# Calculated density and lattice parameter c of crystals of the NiAs type

The table below holds 15 crystals of the NiAs type. Its columns give the density and lattice parameter c. The values come from calculations with WC in GPAW.

```
crystal  density (g/cm³)  c (Å)
VN                   6.3   5.28
BeTe                 6.0   5.99
AuBi                13.4   5.58
TaN                 15.4   5.58
GeC                  6.7   5.22
AuSn                11.5   5.59
BaO                  6.3   6.57
ScN                  4.3   5.46
NiAs                 7.9   4.96
NbS                  6.7   7.15
AgSn                 8.4   5.53
LiCl                 2.0   6.48
PdSe                 8.6   5.66
PbTe                 8.2   7.85
NbN                  8.5   5.51
```

For these crystals, the density and the lattice parameter c appear unrelated. The series VN 6.3 g/cm³, NbN 8.5 g/cm³, TaN 15.4 g/cm³ replaces one element by the next one down its group. The density goes up every time.